### Calculated density, volume per atom and formation energy, crystals of space group R3m

This entry records the density, volume per atom and formation energy of 12 crystals of space group R3m. The values came from PBEsol calculations run in VASP.

| crystal | density (g/cm³) | volume per atom (Å³) | formation energy (eV/atom) |
|---|---|---|---|
| Si8Sn5C | 4.223 | 23.319 | 0.39 |
| Si6SnC | 3.335 | 18.623 | 0.27 |
| Al2BiAs | 5.162 | 27.172 | -0.10 |
| Al2In5Sb2P5 | 4.618 | 26.362 | -0.18 |
| GaSiP | 3.555 | 20.052 | -0.25 |
| BeHg3SeS3 | 7.003 | 23.296 | -0.28 |
| TaVWC2 | 12.950 | 11.278 | -0.41 |
| YGa2InN4 | 7.239 | 11.446 | -0.43 |
| YTaNi2Sn2 | 9.118 | 18.959 | -0.54 |
| HfTaVC2 | 11.784 | 12.242 | -0.62 |
| Zr2Hf2C3N | 9.965 | 12.279 | -1.27 |
| SrHfO2 | 6.790 | 18.227 | -2.52 |

The largest volume per atom in the table was found for Al2BiAs, at 27.172 Å³. The smallest volume per atom was that of TaVWC2, at 11.278 Å³. In most cases, a crystal with a larger volume per atom showed a lower density. One case ran the other way: Al2BiAs, with the larger volume per atom (27.172 Å³ against 18.623 Å³ for Si6SnC), had a density of 5.162 g/cm³, higher than the 3.335 g/cm³ of Si6SnC. Although Al2BiAs had the larger volume per atom, it was the denser of the two. Its atoms were heavier on average, 84 u compared with 37 u for Si6SnC, and density is mean atomic mass divided by volume per atom. That explained it fully. Similar volume per atom did not mean similar density here. For Si6SnC and YTaNi2Sn2 the volume per atom was 18.623 Å³ and 18.959 Å³, while the density was 3.335 g/cm³ and 9.118 g/cm³. For the 3 crystals that contain tantalum, the mean volume per atom came to 14.160 Å³. For the remaining crystals it came to 20.086 Å³.